**A table of band gaps for crystals of space group Pmn2_1**

For this table we took 10 crystals of space group Pmn2_1 and ran optB86b-vdW calculations in VASP to get their band gaps. Before any of this, the crystal structures had been relaxed with r2SCAN. The mean atomic mass in the table was not a calculated result. It followed directly from the formula.

```
crystal,mean atomic mass (u),band gap (eV)
PdPtSiGe,100.55,0.0
CoPtSiGe,88.68,0.0
NiPdSi2,55.32,0.0
LuHO2,51.99,4.4
ZrNiSi2,51.52,0.0
TiNiSi2,40.68,0.0
Si3Ge,39.22,0.4
InHO2,36.96,2.0
GaHO2,25.68,3.4
AlHO2,15.00,6.1
```

Swapping one element for the next one down its group, as in AlHO2 6.1 eV, GaHO2 3.4 eV, InHO2 2.0 eV, lowered the band gap at each step. Crystals whose mean atomic mass was higher usually had a band gap that was smaller, with some exceptions. Take LuHO2 and Si3Ge. LuHO2 had a higher mean atomic mass (51.99 u vs. 39.22 u) but a larger band gap (4.4 eV vs. 0.4 eV), which went against the trend.